Runs with PET-MAD-S 1.6 in UPET 0.3.1 give the Poisson's ratio, bulk modulus, Debye temperature and mean nearest-neighbour distance of 9 crystals of two elements shown below.

```
crystal             Poisson's ratio  bulk modulus (GPa)  elastic Debye temperature (K)  mean nearest-neighbour distance (Å)
SiO2 (rutile)                 0.195                 289                           1194                               1.7590
TiO2 (P3_221)                 0.406                  75                            324                               1.8083
GaN (rock salt)               0.255                 255                            704                               2.1096
ZrO2 (fluorite)               0.271                 245                            689                               2.2010
InN (rock salt)               0.262                 187                            502                               2.3264
Al2Se3 (R-3c)                 0.284                  83                            361                               2.5268
HgSe (zinc blende)            0.374                  46                            138                               2.6854
NbW3 (Fm-3m)                  0.286                 202                            325                               2.7745
LaBi (rock salt)              0.257                  40                            171                               3.3276
```

Crystals with a higher Poisson's ratio tend to have a lower Debye temperature. Not every pair follows the rule. The Poisson's ratio of Al2Se3 is higher than that of LaBi, 0.284 against 0.257, yet its Debye temperature, 361 K, is higher than that of LaBi, 171 K. The Poisson's ratio ranges from 0.195 for SiO2 to 0.406 for TiO2.